### Crystals of space group Cmmm that contain nitrogen: calculated density and mean nearest-neighbour distance

We calculated the density and mean nearest-neighbour distance for 10 crystals of space group Cmmm that contain nitrogen and collected the results in the table below. The method was PET-MAD-S 1.6, and the program was UPET. The mean atomic mass in the table was not a result of the calculations. It followed directly from the chemical formula.

```
crystal,density (g/cm³),mean nearest-neighbour distance (Å),mean atomic mass (u)
Lu3InN4,11.1,2.34,87.0
YIn3N4,7.8,2.33,61.2
Y3AlN4,5.5,2.31,43.7
Zr3NbN4,7.4,2.28,52.8
Nb2CN,7.9,2.19,53.0
Hf2TiNbN4,10.5,2.19,69.2
Sc2AlInN4,5.5,2.17,36.0
ZrTi3N4,5.9,2.15,36.4
YGa3N4,6.9,2.14,44.3
YAl3N4,4.7,2.08,28.2
```

The density was highest for Lu3InN4 at 11.1 g/cm³ and lowest for YAl3N4 at 4.7 g/cm³. The mean atomic mass and the density tended to move together. Crystals whose mean atomic mass was higher mostly had a density that was higher. Not all crystals followed this. Compared with Nb2CN, YIn3N4 had a higher mean atomic mass, 61.2 u against 53.0 u, and still a lower density, 7.8 g/cm³ against 7.9 g/cm³. It was also useful to average by group. For the 3 crystals that contain aluminium, the mean density came to 5.2 g/cm³, compared with 8.2 g/cm³ for the remaining crystals.